Net spin moment per atom and Fermi velocity across a set of crystals that contain lead

For 12 crystals that contain lead, we calculated the net spin moment per atom and Fermi velocity with PBEsol in GPAW, and the results are listed in the table. The mean atomic mass in the table is not a calculated result. It follows directly from the chemical formula.

```
crystal,structure,net moment per atom (μB),mean Fermi velocity (×10⁵ m/s),mean atomic mass (u)
Fe3Pb,Fm-3m,1.664,3.313,93.68
VCo2Pb,Heusler,0.732,1.429,94.00
MnCo2Pb,Heusler,1.269,5.136,95.00
TiSnPbC,Pmm2,0.396,2.970,96.45
VSnPbC,P3m1,0.410,2.503,97.22
VGe2Pb,P4/mmm,0.382,4.294,100.85
Fe2RuPb,Heusler,1.450,2.887,104.99
MnCoPb,half-Heusler,1.144,2.717,107.02
MnCdFePb,P4mm,1.498,2.677,107.60
FeNiHgPb,P4mm,0.658,2.800,130.58
CoPb,CsCl type,0.481,3.797,133.07
MnAgPtPb,F-43m,1.065,6.031,141.27
```

For this set of crystals, mean atomic mass and net spin moment per atom appear to be unrelated. The net spin moment per atom runs from 0.382 μB for VGe2Pb up to 1.664 μB for Fe3Pb.